## Calculated mean nearest-neighbour distance, band gap and density of crystals of three elements

The table below lists the mean nearest-neighbour distance, band gap and density of 13 crystals of three elements, calculated with GFN1-xTB in tblite. Unlike the other columns, the mean atomic mass comes from the formula alone and not from the calculations.

| crystal | structure | mean nearest-neighbour distance (Å) | band gap (eV) | mean atomic mass (u) | density (g/cm³) |
|---|---|---|---|---|---|
| B7SbN8 | Cm | 1.484 | 0.542 | 19.3 | 2.93 |
| ScB4P5 | R3m | 2.031 | 0.000 | 24.3 | 3.01 |
| Si6PbC7 | R3m | 1.941 | 1.420 | 32.8 | 4.53 |
| B4As3N | Pmm2 | 1.829 | 1.148 | 35.3 | 5.22 |
| GaB4As5 | R3m | 2.089 | 0.000 | 48.8 | 5.42 |
| Si4Ge7Sn | P3m1 | 2.479 | 0.000 | 61.6 | 4.24 |
| MgAg6Cl8 | Fm-3m | 2.608 | 1.983 | 63.7 | 4.77 |
| Cu3AuCl4 | I4/mmm | 2.550 | 0.000 | 66.2 | 6.05 |
| W3MoS8 | Pmm2 | 2.419 | 1.418 | 75.3 | 7.29 |
| HfTi3Se8 | Cm | 2.446 | 0.219 | 79.5 | 5.66 |
| Zr3HfSe8 | P1 | 2.666 | 0.566 | 90.3 | 6.33 |
| W2SeS3 | P2/m | 2.431 | 1.623 | 90.5 | 8.60 |
| WMoSe4 | Pmmn | 2.535 | 1.262 | 99.3 | 8.53 |

Zr3HfSe8 shows the largest mean nearest-neighbour distance in the table (2.666 Å), while the smallest belongs to B7SbN8 (1.484 Å). Crystals with a higher mean atomic mass mostly also have a larger mean nearest-neighbour distance. Not every pair follows the pattern. For W2SeS3 and MgAg6Cl8, the mean atomic masses are 90.5 u and 63.7 u, so W2SeS3 has the higher mean atomic mass, yet the mean nearest-neighbour distances are 2.431 Å and 2.608 Å, and the mean nearest-neighbour distance of W2SeS3 is the smaller one.